# Crystals of two elements and their effective electron mass and density

This table lists effective electron mass and density for 7 crystals of two elements, all calculated with PBE+D3(BJ) in the unnamed code.

```
crystal	structure	electron mass (mₑ)	density (g/cm³)
SiS2	Ibam	0.911	2.143
RbO	Immm	0.672	3.782
AlS	P6_3mc	0.574	2.289
SiS2	P2_1/c	0.566	2.281
WS2	R3m	0.527	7.894
WSe2	P6_3/mmc	0.448	9.534
SnO	Pmn2_1	0.313	5.974
```

The range of effective electron mass runs from 0.313 mₑ for SnO up to 0.911 mₑ for SiS2 (Ibam). Effective electron mass and density mostly pull in opposite directions in this table. RbO and SiS2 (P2_1/c) don't follow the trend. The effective electron mass of RbO is 0.672 mₑ, that of SiS2 (P2_1/c) 0.566 mₑ, yet RbO has the higher density: 3.782 g/cm³ against 2.281 g/cm³. Take the 4 crystals that contain sulfur: mean effective electron mass 0.644 mₑ. The others: mean effective electron mass 0.478 mₑ.